**Surface energy, mean nearest-neighbour distance and work function for a set of films that contain lead**

The table below gives the calculated surface energy, mean nearest-neighbour distance and work function of 9 films that contain lead, obtained with PBEsol in GPAW.

| crystal | crystal structure | film | surface energy (J/m²) | mean nearest-neighbour distance (Å) | work function (eV) |
|---|---|---|---|---|---|
| SiPbC2(11-20) | P3m1 | 8.5 Å | 1.183 | 1.9905 | 4.804 |
| Ge2Sn3Pb(010) | Imm2 | 6.7 Å | 0.646 | 2.7458 | 4.506 |
| Si5Pb(110) | C2/m | 3.9 Å | 0.789 | 2.4275 | 4.461 |
| PtPb(11-20) | NiAs type | 8.6 Å | 0.893 | 2.7388 | 4.367 |
| Tl2SnPbTe4(100) | C2/m | 22.2 Å | 0.305 | 3.0798 | 4.229 |
| RhPb(10-10) | P6/mmm | 6.5 Å | 1.259 | 2.7170 | 4.162 |
| LiPb(110) | CsCl type | 7.4 Å | 0.550 | 3.0370 | 3.947 |
| MgPb(100) | C2/m | 16.4 Å | 0.434 | 3.1244 | 3.759 |
| YGaPb(10-10) | P-62m | 13.3 Å | 0.860 | 2.8458 | 3.524 |

The largest mean nearest-neighbour distance belongs to MgPb(100) (3.1244 Å), the smallest mean nearest-neighbour distance to SiPbC2(11-20) (1.9905 Å). Crystals with a higher surface energy tend to have a smaller mean nearest-neighbour distance. Not every pair fits. PtPb(11-20) has a surface energy of 0.893 J/m² and Si5Pb(110) one of 0.789 J/m², yet the mean nearest-neighbour distance of PtPb(11-20) (2.7388 Å) is larger than that of Si5Pb(110) (2.4275 Å).